# Calculated bulk modulus and longitudinal speed of sound for crystals of three elements

We calculated the bulk modulus and longitudinal speed of sound of 14 crystals of three elements with PET-OMAD-S, using UPET. The results are shown in the table below. Unlike the other columns, the mean atomic mass needs no calculation of this kind. We can work it out from the formula alone.

| crystal | structure | mean atomic mass (u) | bulk modulus (GPa) | longitudinal speed of sound (km/s) |
|---|---|---|---|---|
| NaNbSe2 | P6_3/mmc | 68.46 | 65.29 | 4.521 |
| Ta3NbC4 | I4/mmm | 85.47 | 298.58 | 6.197 |
| Al2AsP | Pmmm | 39.96 | 93.64 | 6.196 |
| HfSiC2 | P6_3mc | 57.65 | 168.21 | 5.762 |
| CuRuMo2 | P4mm | 89.13 | 253.51 | 5.523 |
| Mg3BeSe4 | P-43m | 49.73 | 51.86 | 4.750 |
| Zr4C3O | Cmmm | 52.12 | 208.38 | 7.480 |
| La3AlN | Pm-3m | 91.54 | 64.57 | 4.236 |
| Al6As5P | Cm | 47.29 | 69.85 | 5.840 |
| Ti2BeRu | P4/mmm | 51.45 | 161.47 | 6.234 |
| ScAlIn2 | P4/mmm | 75.39 | 68.95 | 4.336 |
| Ca2PCl | R-3m | 36.65 | 37.07 | 5.205 |
| GaIn2Sb3 | Imm2 | 110.77 | 44.78 | 3.618 |
| Ti2VC3 | Immm | 30.45 | 245.29 | 9.225 |

The bulk modulus spans a range from 37.07 GPa for Ca2PCl up to 298.58 GPa for Ta3NbC4. These are the lowest and highest values in the table. There is a tendency in the table: where the bulk modulus is higher, the longitudinal speed of sound is usually higher as well. It is a tendency, not a strict law, so some crystals may not follow it. One exception is given by CuRuMo2 and Ti2BeRu, with values of bulk modulus of 253.51 GPa and 161.47 GPa and values of longitudinal speed of sound of 5.523 km/s and 6.234 km/s. Here the crystal with the higher bulk modulus, CuRuMo2, has the lower longitudinal speed of sound. It helps to compare groups. Among the 4 crystals that contain carbon, the bulk modulus averages 230.12 GPa, whereas the remaining crystals average 91.10 GPa.